**Calculated effective hole mass and effective electron mass of crystals of two elements**

We computed the effective hole mass and effective electron mass of 12 crystals of two elements at the PBEsol level in VASP, and the table gathers the values. Before the calculations reported here, each structure was relaxed with PBE.

| crystal | structure | hole mass (mₑ) | electron mass (mₑ) |
|---|---|---|---|
| SnC | P6_3mc | 0.18 | 0.07 |
| CdS | P6_3mc | 0.27 | 0.11 |
| ZnS | P6_3mc | 0.38 | 0.16 |
| GaN | wurtzite | 0.42 | 0.15 |
| MgTe | wurtzite | 0.44 | 0.17 |
| SiC | P3m1 | 0.56 | 0.35 |
| SiC | P6_3mc | 0.61 | 0.49 |
| Si3N4 | P31c | 1.39 | 0.70 |
| SiO2 | P4_12_12 | 1.72 | 0.54 |
| HfO2 | P2_1/c | 2.38 | 1.44 |
| GeO2 | P4_12_12 | 2.86 | 0.47 |
| Co2O3 | R-3c | 3.47 | 3.28 |

The effective electron mass ranges from 0.07 mₑ for SnC to 3.28 mₑ for Co2O3. On the whole, the effective hole mass rises with the effective electron mass. Compare Si3N4 and GeO2. Si3N4 has the larger effective electron mass, 0.70 mₑ against 0.47 mₑ, yet the effective hole mass of Si3N4, at 1.39 mₑ, is smaller than the 2.86 mₑ of GeO2. The mean effective electron mass is 1.43 mₑ among the 4 entries that contain oxygen and 0.27 mₑ among those that do not.